Table of lattice parameter a and band gap for crystals of space group R-3m that contain sulfur

This entry collects lattice parameter a and band gap for 6 crystals of space group R-3m that contain sulfur. The values come from rSCAN calculations carried out in VASP. No calculation is needed for the mean atomic mass, which is determined by the formula.

```
crystal  mean atomic mass (u)  a (Å)  band gap (eV)
HgPbS2                  118.0   4.09            0.3
Pb2SeS                  131.4   4.28            0.6
CaSnS2                   55.7   4.07            1.5
RbBiS2                   89.6   4.16            1.7
CaGeS2                   44.2   3.94            1.9
BaCaS2                   60.4   4.28            2.4
```

On the whole, the mean atomic mass tends to be higher where the lattice parameter a is larger. BaCaS2 and HgPbS2 run against this trend. The lattice parameter a of BaCaS2 is larger (4.28 Å versus 4.09 Å), while its mean atomic mass is lower (60.4 u versus 118.0 u).